### Maximum shift of a host atom and gap between filled and empty levels for a set of point defects in crystals that contain zinc

The table lists the maximum shift of a host atom and gap between filled and empty levels of 15 point defects in crystals that contain zinc, as calculated with PBEsol in VASP.

```
crystal	crystal structure	defect	max. shift of a host atom (Å)	gap between filled and empty levels (eV)
MgZnO2	Pmn2_1	Zn vacancy, +2% biaxial strain in the (001) plane, cell of 31 atoms	0.26	0.000
ZnCdTe2	P3m1	Cu interstitial, cell of 37 atoms	0.08	0.000
ZnHg4Te5	R3m	Hg vacancy (site 3 of 4), cell of 29 atoms	0.32	0.000
ZnSnN2	R3m	N vacancy (next to 1 Sn and 3 Zn), cell of 27 atoms	0.36	0.000
Zn3Te2Se	I-4m2	Zn vacancy (next to 2 Se and 2 Te), cell of 29 atoms	0.26	0.000
ZnHgSeSO8	Pm	H interstitial, cell of 25 atoms	0.58	0.000
Na2MgZnAs2	P-4m2	H interstitial, −2% biaxial strain in the (001) plane, cell of 25 atoms	0.15	0.000
Zn2Cd2SeS3	P3m1	Cd interstitial, cell of 33 atoms	0.48	0.000
ZnBe3O4	I-42m	Be vacancy (site 2 of 2), +0.5% biaxial strain in the (001) plane, cell of 39 atoms	0.30	0.000
TiZn2O4	P4_322	Zn vacancy (6-fold site), cell of 27 atoms	0.15	0.000
MgZnCd2O4	P3m1	Zn interstitial, cell of 33 atoms	1.55	0.000
Zn5Te3Se2	R3m	Zn vacancy (site 1 of 5), cell of 29 atoms	0.28	0.000
V2ZnO6	C2	V-on-Zn antisite, cell of 36 atoms	0.44	0.024
HgZnTe2	R3m	Te vacancy (next to 3 Hg and 1 Zn), +2.4% biaxial strain in the (0001) plane, cell of 27 atoms	0.85	0.582
Mg2Zn3O5	Imm2	Mg-on-Zn antisite (site 2 of 2), cell of 30 atoms	0.01	1.589
```

No clear relation between the gap between filled and empty levels and the maximum shift of a host atom is apparent in this table. Values of maximum shift of a host atom extend from 0.01 Å, calculated for the Mg-on-Zn antisite in Mg2Zn3O5, up to 1.55 Å, calculated for the Zn interstitial in MgZnCd2O4.